Density and density of states near the Fermi level for a set of crystals that contain germanium

For each of 11 crystals that contain germanium, density and density of states near the Fermi level are given. These were obtained with PBE, run in GPAW 26.7.0.

\begin{tabular}{lrr}
\hline
crystal & density (g/cm³) & DOS within 0.2 eV of the Fermi level (states/eV per atom) \\
\hline
GeSnPb2 (Pmm2) & 6.9 & 0.281 \\
ZrSi2Ge2C (P3m1) & 5.0 & 0.463 \\
Ge3Sn5Pb2 (Cm) & 6.0 & 0.138 \\
WSiGe (Cmcm) & 10.8 & 0.169 \\
PtWGe (P-62m) & 15.9 & 0.682 \\
Si2GeC (P6\_3mc) & 3.7 & 0.201 \\
Ti3PdSi2Ge2 (Pm) & 5.8 & 0.701 \\
HfTiSi2Ge2 (C2) & 7.3 & 0.352 \\
Y2Re4SiGeC2 (Amm2) & 10.9 & 0.498 \\
HfGeSnC (R3m) & 7.9 & 0.476 \\
TaGe3Sn4 (P3m1) & 6.0 & 0.608 \\
\hline
\end{tabular}

The highest density is found for PtWGe (15.9 g/cm³), the lowest for Si2GeC (3.7 g/cm³). The density and the density of states near the Fermi level vary independently of each other in this set, as far as can be seen. Similar density does not imply similar density of states near the Fermi level, as shown by WSiGe (10.8 g/cm³, 0.169 states/eV per atom) and Y2Re4SiGeC2 (10.9 g/cm³, 0.498 states/eV per atom).